Calculated Young's modulus, density and maximum zone-centre phonon frequency without LO shift of crystals that contain sulfur

For 20 crystals that contain sulfur, the table gives the Young's modulus, density and maximum zone-centre phonon frequency without LO shift as we calculate them with MACE-MPA-0+D3(BJ), using MACE. Calculations of this kind do not show whether all of these crystals can be made, and some exist only on paper.

```
crystal              Young's modulus (GPa)  density (g/cm³)  max. phonon at Γ, no LO shift (cm⁻¹)
CdHgSeS (R3m)                        29.39            6.408                                   237
GaIn2Se2S (Cm)                       45.64            4.917                                   283
GaIn3Se2S2 (P3m1)                    44.57            4.856                                   283
PtSnSe2S2 (P2/m)                     66.88            6.748                                   300
HfSn3Se3S5 (Pm)                      54.90            5.570                                   319
SnS2 (CdI2 type)                     64.70            4.559                                   320
TiSnSe2S2 (P3m1)                     45.69            4.830                                   328
Zn5CdSe2S4 (P3m1)                    67.75            4.678                                   335
Ge2SeS3 (P3m1)                       58.21            4.340                                   336
TiSn2Se3S3 (P3m1)                    52.18            5.070                                   337
Sn2SeS3 (P3m1)                       55.61            4.894                                   340
ZrSiS (P4/nmm)                      274.27            5.142                                   351
TiSn4S10 (P-3m1)                     65.91            4.349                                   362
Zr3HfS8 (C2/c)                       95.30            4.875                                   366
MnReS4 (P-1)                         71.19            5.839                                   373
Mo4Te2SeS5 (Cm)                      75.46            6.086                                   421
Mg2Ga2Te2S3 (P-3m1)                  45.85            4.190                                   423
Mo4SeS7 (Cm)                        111.43            5.272                                   484
NaTaSO2 (P4/mmm)                    201.87            5.753                                   497
YBiS2O (P4/nmm)                      86.10            5.953                                   513
```

We see maximum zone-centre phonon frequency without LO shift and Young's modulus move together in most rows: a crystal with a higher maximum zone-centre phonon frequency without LO shift usually has a higher Young's modulus. The tendency does not hold for Mg2Ga2Te2S3 and Zn5CdSe2S4. Although Mg2Ga2Te2S3 has the higher maximum zone-centre phonon frequency without LO shift of the two, 423 cm⁻¹ against 335 cm⁻¹, its Young's modulus of 45.85 GPa is lower than the 67.75 GPa of Zn5CdSe2S4.